Calculations with PBEsol in Quantum ESPRESSO 7.5 were carried out for 11 crystals of three elements, and the resulting density of states near the Fermi level and formation energy are tabulated below. It should be kept in mind that the mean atomic mass depends only on the formula and is not a computed result.

```
crystal           structure  mean atomic mass (u)  DOS within 0.2 eV of the Fermi level (states/eV per atom)  formation energy (eV/atom)
Si3Ge2Sn5               R3m                 82.31                                                       0.10                      0.1096
Zn6AsP3                R-3m                 56.01                                                       0.16                      0.0293
GeSn2C2                 R3m                 66.81                                                       0.23                      0.5719
InPd2Sb              Pmn2_1                112.36                                                       0.27                     -0.4924
Zn4OsN4               P-43m                 56.42                                                       0.31                      0.4579
Mg4CuSe5             I4/mmm                 55.56                                                       0.32                     -0.9706
Na2CuO2               P-3m1                 28.30                                                       0.42                     -0.7127
V2PC               P6_3/mmc                 36.22                                                       0.44                     -0.8063
ZnCoO2                 R-3m                 39.08                                                       0.62                     -0.9547
TaNiGe2              I4/mmm                 96.23                                                       0.84                     -0.0009
SrIrO3     cubic perovskite                 65.57                                                       0.86                     -1.5724
```

The formation energy ranges from -1.5724 eV/atom for SrIrO3 to 0.5719 eV/atom for GeSn2C2. If the crystals are compared pairwise, the one with the higher formation energy mostly has the lower density of states near the Fermi level. Exceptions do occur. For TaNiGe2, a formation energy of -0.0009 eV/atom is found together with a density of states near the Fermi level of 0.84 states/eV per atom, and for Mg4CuSe5, a formation energy of -0.9706 eV/atom together with a density of states near the Fermi level of 0.32 states/eV per atom. Thus TaNiGe2 has the higher formation energy, but its density of states near the Fermi level is higher.